## Point defects in crystals that contain oxygen: calculated maximum atomic spin moment and gap between filled and empty levels

Listed below are 10 point defects in crystals that contain oxygen together with their maximum atomic spin moment and gap between filled and empty levels, as calculated with r2SCAN using VASP. All calculations start from structures relaxed beforehand with PBEsol.

| crystal | crystal structure | defect | max. spin moment of an atom (μB) | gap between filled and empty levels (eV) |
|---|---|---|---|---|
| SnSiO4 | P2_1 | P-doped, cell of 24 atoms | 0.4 | 1.9 |
| SrBi2O6 | P-31m | N-doped, cell of 27 atoms | 0.7 | 1.5 |
| SiGeO4 | Cmmm | 12.5% N, +2% biaxial strain in the (001) plane | 0.6 | 1.4 |
| BaTiO3 | P4mm | H interstitial, cell of 41 atoms | 0.3 | 0.7 |
| HfTi2VO8 | P2/m | Li interstitial, cell of 25 atoms | 1.4 | 0.2 |
| SiO2 | P4_12_12 | Cu interstitial, cell of 25 atoms | 0.3 | 0.1 |
| GeNi2O4 | spinel | Ga-doped, cell of 28 atoms | 1.6 | 0.0 |
| AlGaCu2O4 | P-3m1 | Cd-doped, cell of 32 atoms | 0.1 | 0.0 |
| Ba2SrTi3O9 | Amm2 | O vacancy (site 1 of 6), cell of 29 atoms | 0.3 | 0.0 |
| SrTiO3 | cubic perovskite | 7.14% Gd | 6.7 | 0.0 |

Within this set, the maximum atomic spin moment does not follow the gap between filled and empty levels in any clear way. Averaged over the 3 crystals that contain silicon, the gap between filled and empty levels is 1.1 eV. For the remaining crystals the mean is 0.3 eV.